The table gives the net spin moments per atom calculated for 13 crystals of three elements. The calculations were performed with VASP at the LAK level. The structures used here were obtained from a preceding relaxation with r2SCAN. The mean atomic mass is included for reference and is derived from the chemical formula rather than from the calculations.

| crystal | net moment per atom (μB) | mean atomic mass (u) |
|---|---|---|
| LiV2O4 (spinel) | 0.4 | 25 |
| V2AlO4 (Imma) | 0.7 | 28 |
| MgMn2O4 (I4_1/a) | 1.1 | 28 |
| VCrO3 (R3c) | 1.0 | 30 |
| KNiF3 (cubic perovskite) | 0.0 | 31 |
| ZrCuF6 (Fm-3m) | 0.1 | 34 |
| MnSe2O6 (P2_1/c) | 0.3 | 34 |
| HfV3O8 (C222) | 0.2 | 38 |
| LaCrO3 (Pnma) | 0.6 | 48 |
| LaMnO3 (Pnma) | 0.8 | 48 |
| HfVO4 (Cmmm) | 0.2 | 49 |
| MnFe2Ni (P4mm) | 2.5 | 56 |
| TiCo4W (R-3m) | 1.2 | 78 |

When the mean atomic mass is compared with the net spin moment per atom, no clear pattern emerges.